We calculated the density of states near the Fermi level, degree of spin polarisation near the Fermi level and maximum atomic spin moment of 7 crystals of space group P-6m2 using SCAN as implemented in GPAW 26.7.0, and the results are collected in the following table. The crystal structures used in these calculations had previously been relaxed at the rev-vdW-DF2 level.

| crystal | DOS within 0.2 eV of the Fermi level (states/eV per atom) | degree of spin polarisation (%) | max. spin moment of an atom (μB) |
|---|---|---|---|
| TaFeTe2S2 | 0.8 | 21.23 | 2.46 |
| NbFeTe2S2 | 0.6 | 14.13 | 2.44 |
| FeSbTe2S2 | 0.6 | 8.98 | 2.20 |
| FeBPN | 0.4 | 49.79 | 3.10 |
| TaFeS4 | 0.4 | 32.54 | 2.13 |
| ReWS4 | 0.4 | 61.04 | 0.66 |
| ReWSe4 | 0.4 | 73.48 | 0.79 |

Of all entries, ReWSe4 shows the highest degree of spin polarisation near the Fermi level, 73.48 %, and FeSbTe2S2 the lowest, 8.98 %. The degree of spin polarisation near the Fermi level tends to decrease as the density of states near the Fermi level increases, so that crystals whose density of states near the Fermi level is higher mostly show a lower degree of spin polarisation near the Fermi level. This trend does not hold for every pair, however. Of TaFeTe2S2 and FeSbTe2S2, TaFeTe2S2 has the higher density of states near the Fermi level (0.8 states/eV per atom against 0.6 states/eV per atom), yet its degree of spin polarisation near the Fermi level (21.23 %) is higher than that of FeSbTe2S2 (8.98 %).